For 8 crystals of space group P2_13, the volume per atom and density given here come from PBE calculations run in the unnamed plane-wave code. The mean atomic mass is not a calculated result but follows from the formula.

<table>
<tr><th>crystal</th><th>mean atomic mass (u)</th><th>volume per atom (Å³)</th><th>density (g/cm³)</th></tr>
<tr><td>AlPt</td><td>111.03</td><td>14.85</td><td>12.4</td></tr>
<tr><td>HfBr</td><td>129.20</td><td>22.20</td><td>9.7</td></tr>
<tr><td>Zn</td><td>65.38</td><td>15.16</td><td>7.2</td></tr>
<tr><td>NiSi</td><td>43.39</td><td>11.53</td><td>6.2</td></tr>
<tr><td>Ti</td><td>47.87</td><td>17.39</td><td>4.6</td></tr>
<tr><td>Na3SbTe3</td><td>81.93</td><td>32.38</td><td>4.2</td></tr>
<tr><td>SrB</td><td>49.22</td><td>22.95</td><td>3.6</td></tr>
<tr><td>KI</td><td>83.00</td><td>42.74</td><td>3.2</td></tr>
</table>

- AlPt has the highest density in the table (12.4 g/cm³), and KI has the lowest density (3.2 g/cm³).
- In general, the density is lower where the volume per atom is larger.
- HfBr and NiSi go against this tendency: HfBr has the larger volume per atom (22.20 Å³ against 11.53 Å³), yet its density is higher (9.7 g/cm³ against 6.2 g/cm³).
- Heavier atoms make HfBr denser than NiSi even though its volume per atom is larger. The mean atomic masses are 129.20 u and 43.39 u, and density is the mean atomic mass divided by the volume per atom.

Volumes from PBE are usually a little larger than measured ones, which makes the densities slightly too low.